For each of 10 crystals that contain boron, we calculated the density and mean nearest-neighbour distance with PET-MAD-S 1.6, using UPET.

```json
[
  {"crystal": "YB2C2 (P4/mbm)", "density (g/cm³)": 4.301, "mean nearest-neighbour distance (Å)": 1.7563},
  {"crystal": "InBSbAs (Pm)", "density (g/cm³)": 5.854, "mean nearest-neighbour distance (Å)": 2.3254},
  {"crystal": "B6P (R-3m)", "density (g/cm³)": 2.605, "mean nearest-neighbour distance (Å)": 1.7646},
  {"crystal": "Mo5SiB2 (I4/mcm)", "density (g/cm³)": 8.707, "mean nearest-neighbour distance (Å)": 2.2875},
  {"crystal": "ThRu3B2 (P6/mmm)", "density (g/cm³)": 11.397, "mean nearest-neighbour distance (Å)": 2.3598},
  {"crystal": "LiGeBO4 (I-4)", "density (g/cm³)": 3.670, "mean nearest-neighbour distance (Å)": 1.5866},
  {"crystal": "V3B3N8 (P-6)", "density (g/cm³)": 3.668, "mean nearest-neighbour distance (Å)": 1.6401},
  {"crystal": "Al3B3Sb5P (P3m1)", "density (g/cm³)": 4.732, "mean nearest-neighbour distance (Å)": 2.3225},
  {"crystal": "AlB5N6 (Cm)", "density (g/cm³)": 3.454, "mean nearest-neighbour distance (Å)": 1.5781},
  {"crystal": "GaBSbP (P3m1)", "density (g/cm³)": 5.054, "mean nearest-neighbour distance (Å)": 2.1455}
]
```

Sorting the table by density shows the mean nearest-neighbour distance mostly increasing along with it. The rule does not hold for every pair. Although LiGeBO4 has the higher density (3.670 g/cm³, compared with 2.605 g/cm³ for B6P), its mean nearest-neighbour distance of 1.5866 Å is smaller than the 1.7646 Å of B6P. The mean nearest-neighbour distance ranges from 1.5781 Å for AlB5N6 to 2.3598 Å for ThRu3B2.